Point defects in crystals that contain silicon: calculated change in volume per atom, density of states near the Fermi level and distance to the site's neighbours

Using the unnamed code at the PBE level, we calculated the change in volume per atom, density of states near the Fermi level and distance to the site's neighbours of 11 point defects in crystals that contain silicon. The results are tabulated below.

| crystal | crystal structure | defect | change in volume (%) | DOS within 0.4 eV of the Fermi level (states/eV per atom) | mean distance to neighbours (Å) |
|---|---|---|---|---|---|
| Si8GeC7 | Pm | 6.25% P | −0.28 | 0.1 | 1.8947 |
| Si4Ge2SnC3 | R3m | As-doped, cell of 40 atoms | −0.25 | 0.1 | 2.3439 |
| ZrTi3Si4 | Pm | Sc-doped, −2.4% biaxial strain in the (100) plane, cell of 32 atoms | −0.03 | 0.4 | 2.6829 |
| Si2GeSnC2 | P3m1 | 11.1% Ga | −0.02 | 0.1 | 2.3039 |
| W3MoSi8 | Cmmm | Ga-doped, cell of 36 atoms | 0.49 | 0.2 | 2.6591 |
| Pt3IrSi4 | Pm | 8.33% Ga | 0.76 | 0.2 | 2.7243 |
| Co2Ni3PtSi6 | Pm | 8.33% Pd | 0.97 | 0.3 | 2.6722 |
| Ni4Si3Ge | Pm | As-doped, cell of 32 atoms | 1.05 | 0.3 | 2.5216 |
| ZrWMo2Si4 | Pmm2 | Sc-doped, cell of 32 atoms | 1.15 | 0.5 | 2.6948 |
| Si4Ge4PbC | Imm2 | 12.5% Sb | 4.74 | 0.2 | 2.6086 |
| TiSi2 | Fddd | 25% Sb, +2.4% biaxial strain in the (001) plane | 5.41 | 0.4 | 2.7650 |

Of the crystals listed, TiSi2 with 25% Sb has the largest distance to the site's neighbours (2.7650 Å) and Si8GeC7 with 6.25% P the smallest (1.8947 Å). There is a broad tendency for a higher density of states near the Fermi level to go with a larger distance to the site's neighbours. Compare Co2Ni3PtSi6 with 8.33% Pd with Pt3IrSi4 with 8.33% Ga: the former has the higher density of states near the Fermi level, at 0.3 states/eV per atom against 0.2 states/eV per atom, but its distance to the site's neighbours of 2.6722 Å is smaller than the 2.7243 Å of Pt3IrSi4 with 8.33% Ga. For the 4 entries that contain carbon, the mean distance to the site's neighbours comes to 2.2878 Å. For all other entries it is 2.6743 Å.